**Elastic constant C44, maximum zone-centre phonon frequency without LO shift, lattice parameter a and minimum optical phonon frequency of crystals of space group F-43m**

Each of the 14 crystals of space group F-43m below appears with its elastic constant C44, maximum zone-centre phonon frequency without LO shift, lattice parameter a and minimum optical phonon frequency. The values come from calculations with EAM in LAMMPS 22 Jul 2025.

\begin{tabular}{lrrrr}
\hline
crystal & C44 (GPa) & max. phonon at Γ, no LO shift (cm⁻¹) & a (Å) & min. optical phonon at Γ (cm⁻¹) \\
\hline
FeCoNi2 & 109.14 & 276 & 5.6558 & 214 \\
CoNi2Pd & 87.59 & 245 & 5.8083 & 187 \\
AlNiCuPt & 75.68 & 297 & 5.8754 & 144 \\
FePd2Pt & 64.82 & 200 & 6.0399 & 125 \\
AlNiCuAu & 52.92 & 250 & 6.0783 & 124 \\
TiCoPtMo & 76.46 & 254 & 6.2160 & 151 \\
TiCu2Au & 55.58 & 232 & 6.2166 & 127 \\
TiNiWMo & 98.83 & 272 & 6.2536 & 180 \\
AlNiWMo & 65.02 & 280 & 6.2761 & 158 \\
AlCuWMo & 61.58 & 273 & 6.3130 & 159 \\
TiTaNi4 & 80.84 & 415 & 6.7263 & 83 \\
TiCu4Ag & 58.76 & 357 & 6.9289 & 57 \\
TiPd5 & 53.52 & 320 & 7.2701 & -48 \\
TiPt4Mo & 60.39 & 219 & 7.2820 & 32 \\
\hline
\end{tabular}

The elastic constant C44 ranges from 52.92 GPa for AlNiCuAu to 109.14 GPa for FeCoNi2. The elastic constant C44 and the minimum optical phonon frequency mostly rise together in this table. Compare TiTaNi4 with AlCuWMo: the elastic constant C44 of TiTaNi4, 80.84 GPa, exceeds that of AlCuWMo, 61.58 GPa, yet the minimum optical phonon frequency of TiTaNi4, 83 cm⁻¹, is lower than the 159 cm⁻¹ of AlCuWMo. Another pair runs against the tendency. Although TiPt4Mo shows the higher elastic constant C44 (60.39 GPa, compared with 52.92 GPa for AlNiCuAu), its minimum optical phonon frequency of 32 cm⁻¹ is lower than that of AlNiCuAu (124 cm⁻¹). In the phonon table, a negative frequency stands for an imaginary mode, and such a mode shows that the structure is not stable in this form.